Maximum atomic spin moment and gap between filled and empty levels of point defects in crystals that contain lithium

The following table gives the maximum atomic spin moment and gap between filled and empty levels for 6 point defects in crystals that contain lithium. Every entry is the result of a PBE+U calculation performed with SIESTA 5.4.2. The geometries come from an earlier relaxation with PBEsol.

| crystal | crystal structure | defect | max. spin moment of an atom (μB) | gap between filled and empty levels (eV) |
|---|---|---|---|---|
| Li2WO4 | spinel | Ta-doped, cell of 28 atoms | 0.16 | 0.000 |
| Li4CrMoO8 | Amm2 | Cr-on-Li antisite (site 2 of 3), cell of 28 atoms | 3.07 | 0.023 |
| Li4GeO4 | Cmcm | Sb-doped, cell of 36 atoms | 0.26 | 0.280 |
| LiSiNO | Pca2_1 | Mn-doped, cell of 32 atoms | 4.03 | 0.865 |
| LiTaGeO5 | C2/c | Co-doped, cell of 32 atoms | 2.07 | 0.937 |
| Li2MnSiO4 | I-42m | Si-on-Mn antisite, cell of 32 atoms | 4.68 | 0.958 |

The maximum atomic spin moment ranges from 0.16 μB for Ta-doped Li2WO4 to 4.68 μB for the Si-on-Mn antisite in Li2MnSiO4. There is a tendency, though not a strict one, for the gap between filled and empty levels to increase with the maximum atomic spin moment. A counterexample: the Cr-on-Li antisite in Li4CrMoO8 (maximum atomic spin moment 3.07 μB, gap between filled and empty levels 0.023 eV) and Sb-doped Li4GeO4 (maximum atomic spin moment 0.26 μB, gap between filled and empty levels 0.280 eV). The maximum atomic spin moment of the Cr-on-Li antisite in Li4CrMoO8 is larger, yet its gap between filled and empty levels is smaller.